For 6 crystals of space group Pmm2 that contain platinum, the table gives the density of states near the Fermi level, degree of spin polarisation near the Fermi level and maximum atomic spin moment obtained from LDA calculations in VASP 6.6.1. All calculations start from structures previously relaxed with PBEsol.

```
crystal	DOS within 0.2 eV of the Fermi level (states/eV per atom)	degree of spin polarisation (%)	max. spin moment of an atom (μB)
MnNi6Pt	1.54	36.9	3.1
FeNi6Pt	1.28	66.3	2.8
Fe2NiPt	0.99	24.8	2.5
CoNi6Pt	1.54	73.3	1.8
Ni6PdPt	1.87	75.6	0.7
Ni6PtRu	1.89	8.8	0.6
```

Crystals with a higher density of states near the Fermi level mostly have a smaller maximum atomic spin moment. Compare MnNi6Pt and Fe2NiPt. Although the density of states near the Fermi level of MnNi6Pt is higher (1.54 states/eV per atom against 0.99 states/eV per atom), its maximum atomic spin moment (3.1 μB) is larger than the 2.5 μB of Fe2NiPt. The largest maximum atomic spin moment in the table belongs to MnNi6Pt (3.1 μB), the smallest to Ni6PtRu (0.6 μB).